We run PBE+D3(BJ) calculations in the unnamed plane-wave code on 12 crystals of three elements and collect their Debye temperature and shear modulus in the table below.

```
crystal   structure  elastic Debye temperature (K)  shear modulus (GPa)
SiPbO3         Cmcm                          445.7                76.37
MgSnO2           Pm                          278.2                19.88
As4Te3S3        R3m                          247.2                25.28
PtTeSe         P3m1                          239.8                41.76
SnSb2O6          R3                          237.1                17.25
Sb4Te3S3       C2/m                          204.3                20.07
CsRb5O6        Imm2                          182.8                 9.55
Cd2PCl          R3m                          149.4                 7.89
Cd2AsCl         R3m                          130.3                 6.76
Au2ICl         Amm2                          112.9                 8.81
Au2IF          Amm2                          103.3                 7.58
Au2BrF       I4_1md                           91.3                 5.35
```

Of all these crystals, Au2BrF shows the lowest Debye temperature at 91.3 K, while SiPbO3 reaches 445.7 K, the highest Debye temperature here. If we compare any two crystals, the one with the higher Debye temperature most often has the higher shear modulus as well. Take MgSnO2 and PtTeSe. The Debye temperature of MgSnO2 is higher, 278.2 K against 239.8 K, but its shear modulus, 19.88 GPa, is lower than that of PtTeSe, 41.76 GPa.